# Lattice parameter b, mean nearest-neighbour distance and lattice parameter c of crystals of space group Pca2_1

For 10 crystals of space group Pca2_1, lattice parameter b, mean nearest-neighbour distance and lattice parameter c were calculated with PBEsol using Quantum ESPRESSO. The results are tabulated below.

\begin{tabular}{lrrr}
\hline
crystal & b (Å) & mean nearest-neighbour distance (Å) & c (Å) \\
\hline
WMoC & 4.71 & 2.0916 & 5.180 \\
HfO2 & 5.02 & 2.0612 & 5.040 \\
ZrO2 & 5.05 & 2.0659 & 5.071 \\
MnTeS & 5.87 & 2.3836 & 5.899 \\
ZrS2 & 6.01 & 2.5132 & 6.082 \\
IrSbS & 6.02 & 2.4374 & 6.030 \\
IrSbSe & 6.18 & 2.5451 & 6.183 \\
ZrSe2 & 6.33 & 2.6314 & 6.375 \\
LiSiNO & 6.36 & 1.7188 & 4.752 \\
IrSbTe & 6.42 & 2.6485 & 6.410 \\
\hline
\end{tabular}

Sorting by mean nearest-neighbour distance or by lattice parameter c gives the same order, with no exception. The mean nearest-neighbour distance increases at every step down the group: ZrO2 2.0659 Å, ZrS2 2.5132 Å, ZrSe2 2.6314 Å. The largest mean nearest-neighbour distance is found for IrSbTe and the smallest mean nearest-neighbour distance for LiSiNO, at 2.6485 Å and 1.7188 Å.